The table lists the band gap and layer spacing of 10 sheets that contain antimony, calculated with PBE+D3(BJ) in VASP 6.6.1.

```
crystal,form,band gap (eV),layer spacing (Å)
BiSbS3,"turned 180°, S over Bi",0.67,9.225
SbAsTe2Se,3 layers,0.44,9.635
Sb2Te2Se,"turned 180°, Se over a deeper Te",0.38,9.996
Sb2Se3,"turned 180°, Se over a deeper Se",0.30,9.557
InBiSb4Te9,2 layers,0.23,10.011
ScSbTe2S,2 layers,0.00,9.726
Cu2Sb2Se5,2 layers,0.00,15.089
SbP,4 layers,0.00,5.284
VSbC2,4 layers,0.00,6.902
NbSbTe4,2 layers,0.00,7.270
```

In this set the layer spacing does not follow the band gap in any clear way.